Using the unnamed code, we computed the band gap, formation energy and volume per atom of 15 crystals that contain rubidium at the r2SCAN level. The results are listed in the table. The mean atomic mass listed in the table is not a calculated quantity but follows directly from the chemical formula.

```
crystal	structure	mean atomic mass (u)	band gap (eV)	formation energy (eV/atom)	volume per atom (Å³)
RbSbF6	R-3	40	6.3	-2.789	16.120
RbKNb2O6	R3m	41	2.9	-2.737	13.354
CsRbK2Nb4O12	I4/mmm	43	1.9	-2.668	13.176
RbWO3	cubic perovskite	63	0.0	-2.219	12.497
CsRbSnCl6	F-43m	61	3.1	-1.779	30.691
Rb2PbO3	Cmcm	71	1.8	-1.349	20.430
RbInS2	I4/mcm	66	2.7	-1.159	27.677
RbNaSe	half-Heusler	62	2.3	-1.151	35.893
CsRbO2	Imm2	63	2.2	-1.131	24.306
RbLiSe	half-Heusler	57	2.5	-1.039	33.327
RbPb2AsBr2	P-6m2	122	0.4	-1.011	33.739
RbMg2AsSe	I-4m2	58	1.0	-0.911	32.087
Rb3Bi	Fm-3m	116	0.5	-0.468	45.567
Rb4Cd2CS2	P4/mmm	71	0.0	-0.030	29.972
RbKBa3Sr3	Pm	100	0.0	0.122	66.285
```

The band gap and the mean atomic mass are inversely correlated: where the band gap is larger, the mean atomic mass is usually lower. For RbInS2 and RbMg2AsSe the trend is reversed: RbInS2 has the larger band gap of the two (2.7 eV against 1.0 eV), while its mean atomic mass is higher (66 u against 58 u). The same kind of exception also holds for CsRbSnCl6 and CsRbK2Nb4O12, where the band gap of CsRbSnCl6 (3.1 eV) is larger than that of CsRbK2Nb4O12 (1.9 eV), although the mean atomic mass of CsRbSnCl6 (61 u) is higher than the 43 u of CsRbK2Nb4O12.